Crystals of space group Amm2 and their band gap and effective hole mass

We calculated the band gap and effective hole mass of 9 crystals of space group Amm2 with LDA, using SIESTA 5.4.2. The results are given in the table. The crystal structures had been relaxed beforehand with PBEsol.

| crystal | band gap (eV) | hole mass (mₑ) |
|---|---|---|
| Hf3SnO8 | 2.82 | 1.41 |
| Ca2ZrGeO6 | 2.72 | 1.63 |
| Sr2HfTiO6 | 2.57 | 1.34 |
| Sr2ZrGeO6 | 2.15 | 1.44 |
| Ba2ZrGeO6 | 1.92 | 1.41 |
| TaPb2BiO6 | 1.51 | 0.58 |
| Si3SnC4 | 0.81 | 0.46 |
| TaPb2AsO6 | 0.76 | 0.34 |
| TaPb2PO6 | 0.51 | 0.79 |

There is a tendency for the band gap to increase with the effective hole mass. For TaPb2PO6 and Si3SnC4 the order is not as expected. TaPb2PO6 has a larger effective hole mass (0.79 mₑ against 0.46 mₑ) and a smaller band gap (0.51 eV against 0.81 eV).